Table of maximum shift of a host atom, defect formation energy and outward shift of the neighbours for point defects in crystals that contain aluminium

We ran PBE calculations in VASP for 13 point defects in crystals that contain aluminium. The table shows the resulting maximum shift of a host atom, defect formation energy and outward shift of the neighbours.

| crystal | crystal structure | defect | max. shift of a host atom (Å) | defect formation energy (eV) | mean outward shift of neighbours (Å) |
|---|---|---|---|---|---|
| Al2GaAsP2 | Cm | Ga-on-Al antisite (site 2 of 4), cell of 24 atoms | 0.01 | 0.4 | 0.01 |
| Al4GaP5 | I-4 | Al vacancy, cell of 29 atoms | 0.03 | 5.1 | -0.02 |
| Al8AsP7 | Pmm2 | P-on-Al antisite (site 1 of 6), cell of 32 atoms | 0.06 | 2.9 | 0.03 |
| Al3Ga2InN6 | P3m1 | Ga-on-Al antisite (site 1 of 3), cell of 36 atoms | 0.06 | 1.8 | 0.06 |
| VAlC2 | P3m1 | C vacancy (next to 1 Al and 3 V), cell of 31 atoms | 0.06 | 0.1 | 0.01 |
| Y3Sc2AlN6 | P3m1 | Sc-on-Y antisite (site 2 of 3), cell of 36 atoms | 0.07 | -0.4 | -0.07 |
| Al2GaN3 | Cm | N vacancy (site 5 of 6), cell of 35 atoms | 0.10 | 4.1 | -0.07 |
| ScAl2N3 | P-3m1 | N vacancy (next to 1 Al and 4 Sc), cell of 35 atoms | 0.11 | 3.8 | 0.01 |
| YAl2N3 | P-3m1 | Al-on-Y antisite, cell of 24 atoms | 0.14 | 0.6 | -0.13 |
| Al2In3Sb3As2 | Imm2 | In-on-Al antisite (next to 2 As and 2 Sb), cell of 30 atoms | 0.15 | 0.2 | 0.15 |
| Al2Ga4SbAs5 | P3m1 | As vacancy (site 1 of 5), cell of 35 atoms | 0.36 | 3.1 | -0.27 |
| Al4SbAs2P | Pm | Al-on-As antisite (site 1 of 2), cell of 32 atoms | 0.39 | 3.3 | 0.04 |
| Zr4Al3 | P6/mmm | Zr vacancy (8-fold site), cell of 27 atoms | 0.43 | 1.5 | -0.08 |

Sorting by defect formation energy does not bring any clear order into the outward shift of the neighbours. The defect formation energy ranges from -0.4 eV for the Sc-on-Y antisite in Y3Sc2AlN6 to 5.1 eV for the Al vacancy in Al4GaP5. Defect energies are given for atoms exchanged with the pure elements. The defects themselves are neutral.